## Data for films that contain sodium: electron affinity, ionisation energy and minimum direct gap

The following table contains calculated values of the electron affinity, ionisation energy and minimum direct gap for 14 films that contain sodium. The calculations were carried out in SIESTA with LDA. The structures used here were obtained beforehand by relaxation with PBEsol.

```
crystal          crystal structure    film  electron affinity (eV)  ionisation energy (eV)  minimum direct gap (eV)
NaLiSb2Se4(010)                 Cm  14.3 Å                   4.641                   4.986                    0.348
Na2CdSnTe4(100)              I-42m   4.1 Å                   4.287                   5.508                    1.460
NaLiS2(010)                   C2/m  11.4 Å                   3.759                   4.712                    1.232
Na3LiS4(11-20)               P-6m2   6.5 Å                   3.112                   4.197                    1.133
NaAgBrCl(11-20)                R3m   6.1 Å                   2.831                   5.404                    2.609
NaNbO3(11-20)                  R3c   5.5 Å                   2.690                   5.931                    3.280
NaPN2(110)                   I-42d  10.5 Å                   2.509                   5.366                    3.158
Na2PS3(110)                   C2/m  11.1 Å                   2.075                   4.824                    3.097
NaLi5P2(11-20)                P3m1   4.3 Å                   1.882                   2.729                    0.847
CsNa3O2(100)                  C2/m  13.4 Å                   1.373                   2.681                    1.362
NaSi2N3(110)                Cmc2_1   9.5 Å                   1.319                   4.585                    3.486
NaLi2H3(10-10)               P-3m1  10.5 Å                   1.090                   3.523                    2.763
K4NaCl5(010)                  Immm   6.2 Å                   1.069                   6.231                    5.162
NaBH4(001)                P4_2/nmc  14.5 Å                   0.941                   6.864                    5.923
```

NaBH4(001) is found to have the largest minimum direct gap in the table (5.923 eV), while NaLiSb2Se4(010) has the smallest (0.348 eV). For most entries, a larger electron affinity is accompanied by a smaller minimum direct gap. An exception is found in Na2CdSnTe4(100) and NaLi5P2(11-20): Na2CdSnTe4(100) has the larger electron affinity of the two (4.287 eV against 1.882 eV), yet its minimum direct gap is larger than that of NaLi5P2(11-20) (1.460 eV against 0.847 eV). NaLi2H3(10-10) and K4NaCl5(010) have nearly the same electron affinity (1.090 eV and 1.069 eV), but clearly different values of the minimum direct gap (2.763 eV and 5.162 eV).